Below are calculated values of the effective hole mass and minimum direct gap for 12 crystals that contain copper. The method throughout was PBE, run in CP2K 2026.2. The crystal structures had been relaxed beforehand with PBEsol.

```
crystal    structure  hole mass (mₑ)  minimum direct gap (eV)
ScAlCu2O4       P312           4.029                    2.171
ScInCu2O4       P312           3.547                    1.215
K4CuAgP2        C2/m           1.981                    1.249
NaTiCuN2       P-4m2           1.479                    1.443
Li2Cu2NCl       Immm           1.477                    1.819
KTiCuN2        P-4m2           1.467                    1.353
TiZnCu2S4     Pmn2_1           0.901                    0.908
CsTiCuN2       P-4m2           0.845                    1.083
Y2TlCuS4        Cmcm           0.680                    1.105
NaY2CuS4        Cmcm           0.667                    0.961
GaCuSeS           Cc           0.237                    0.521
AlCuSn2P4        I-4           0.163                    0.747
```

- For minimum direct gap, the extremes are ScAlCu2O4 at 2.171 eV and GaCuSeS at 0.521 eV, the former being the largest and the latter the smallest in the set.
- On the whole, crystals with a larger effective hole mass also have a larger minimum direct gap. The tendency is not without exceptions.
- It does not hold for ScInCu2O4 against Li2Cu2NCl: effective hole mass 3.547 mₑ against 1.477 mₑ, but minimum direct gap 1.215 eV against 1.819 eV, so the minimum direct gap of ScInCu2O4 is smaller.
- The same happens with TiZnCu2S4 and Y2TlCuS4. With 0.901 mₑ for TiZnCu2S4 against 0.680 mₑ for Y2TlCuS4, TiZnCu2S4 has the larger effective hole mass, and still its minimum direct gap (0.908 eV) is smaller than that of Y2TlCuS4 (1.105 eV).
- Splitting the table, the 4 crystals that contain sulfur average 0.874 eV in minimum direct gap, and the rest average 1.385 eV.

Calculations of this kind do not show whether all of these crystals can be made, and some exist only on paper.